## Mean nearest-neighbour distance and Young's modulus across crystals that contain rubidium

I ran SevenNet-l3i5+D3(BJ) calculations in SevenNet for 17 crystals that contain rubidium, and the table collects their mean nearest-neighbour distance and Young's modulus.

\begin{tabular}{lrrr}
\hline
crystal & structure & mean nearest-neighbour distance (Å) & Young's modulus (GPa) \\
\hline
CsRbCl2 & P4/mmm & 3.5033 & 26.4 \\
RbLiBrCl & R3m & 2.8530 & 18.6 \\
Cs3RbO2 & R-3m & 2.8157 & 12.0 \\
Cs3Rb5O4 & Cm & 2.7687 & 10.2 \\
Rb3Mo2Cl9 & P6\_3/mmc & 2.6483 & 16.9 \\
Rb3Cr2Cl9 & P6\_3/mmc & 2.5662 & 18.6 \\
RbHf2AlS6 & P4/mmm & 2.5000 & 82.8 \\
RbY2AgF8 & P2/m & 2.3003 & 65.0 \\
RbY2AgF8 & P2\_1/m & 2.2987 & 59.5 \\
RbHf2AlS5O & Amm2 & 2.2956 & 87.3 \\
CsRbNaScF6 & F-43m & 2.2837 & 55.0 \\
RbHf2AlS4O2 & Cmmm & 2.2475 & 112.0 \\
CsRbSnF6 & P-3m1 & 2.2402 & 29.8 \\
Rb2TaNbO6 & I4mm & 2.1026 & 77.6 \\
RbHf2AlSO5 & Pmmm & 2.0975 & 176.6 \\
RbHf2AlO6 & P4/mmm & 2.0271 & 209.8 \\
Rb2KTa3B2O12 & Amm2 & 1.8566 & 177.8 \\
\hline
\end{tabular}

Of all entries, RbHf2AlO6 has the highest Young's modulus, at 209.8 GPa, and Cs3Rb5O4 has the lowest, at 10.2 GPa. Sorting by Young's modulus puts the crystals roughly, but not exactly, in order of falling mean nearest-neighbour distance.

One exception is RbHf2AlS6: its Young's modulus is higher than that of CsRbSnF6 (82.8 GPa against 29.8 GPa), yet its mean nearest-neighbour distance is larger (2.5000 Å against 2.2402 Å). The 5 crystals that contain hafnium have a mean Young's modulus of 133.7 GPa. The others average 47.3 GPa.